The table lists the maximum shift of a host atom, outward shift of the neighbours and defect formation energy of 17 point defects in crystals that contain indium, which I calculated with SevenNet-l3i5+D3(BJ) in SevenNet.

\begin{tabular}{lrrrrr}
\hline
crystal & crystal structure & defect & max. shift of a host atom (Å) & mean outward shift of neighbours (Å) & defect formation energy (eV) \\
\hline
GaInSeS & – & Ga vacancy, sheet, cell of 35 atoms & 1.216 & -0.62 & 1.589 \\
GaIn3Se4 & P3m1 & Ga vacancy, cell of 31 atoms & 1.282 & -0.56 & 1.484 \\
GaIn3TeSe3 & P3m1 & Se vacancy (site 1 of 3), cell of 31 atoms & 0.271 & -0.27 & 1.932 \\
ScInN2 & P4/mmm & Sc vacancy, cell of 31 atoms & 0.155 & 0.14 & 7.325 \\
Al6GaInN8 & Pm & N vacancy (site 4 of 8), cell of 31 atoms & 0.593 & -0.07 & 4.361 \\
Ga5InP6 & Cm & Ga vacancy (site 4 of 5), cell of 23 atoms & 0.492 & -0.30 & 3.264 \\
Ga2In4As3P3 & Cm & As-on-Ga antisite (next to 1 As and 3 P), cell of 24 atoms & 0.138 & 0.04 & 1.593 \\
InP & wurtzite & In-on-P antisite, cell of 36 atoms & 0.208 & 0.19 & 1.444 \\
AlInAs2 & P-4m2 & As-on-Al antisite, +2\% biaxial strain in the (001) plane, cell of 32 atoms & 0.063 & 0.06 & 1.569 \\
Al2Ga5InN8 & I-4m2 & Al-on-Ga antisite (site 1 of 2), cell of 32 atoms & 0.053 & -0.05 & -1.821 \\
AlInO3 & R3c & Al-on-In antisite, cell of 40 atoms & 0.232 & -0.17 & -3.009 \\
InSe & R3m & Se vacancy (site 1 of 2), cell of 27 atoms & 0.251 & -0.21 & 2.005 \\
Y3Sc4InN8 & Pmmm & N vacancy (next to 4 Sc and 2 Y), cell of 31 atoms & 0.139 & 0.10 & 3.685 \\
SrInSn & P6\_3/mmc & Sn vacancy, cell of 35 atoms & 0.268 & -0.24 & 1.054 \\
KInS2 & R-3m & In-on-K antisite, cell of 28 atoms & 0.024 & -0.01 & 2.072 \\
In2SeS & Cm & In vacancy (site 1 of 6), cell of 35 atoms & 1.499 & -0.43 & 2.214 \\
MgGaInO4 & R3m & Mg vacancy, cell of 27 atoms & 0.135 & 0.12 & 8.804 \\
\hline
\end{tabular}

The largest maximum shift of a host atom I found is that of the In vacancy in In2SeS (1.499 Å). The smallest maximum shift of a host atom is that of the In-on-K antisite in KInS2 (0.024 Å). Most crystals with a larger maximum shift of a host atom have a smaller outward shift of the neighbours. One exception is the In-on-P antisite in InP: its maximum shift of a host atom is larger than that of the Al-on-Ga antisite in Al2Ga5InN8 (0.208 Å against 0.053 Å), yet its outward shift of the neighbours is larger (0.19 Å against -0.05 Å). Split by whether they contain selenium, the crystals give mean maximum shifts of a host atom of 0.904 Å (the 5 that do) and 0.208 Å (the rest). Defect energies here are for neutral defects, with atoms exchanged with the pure elements.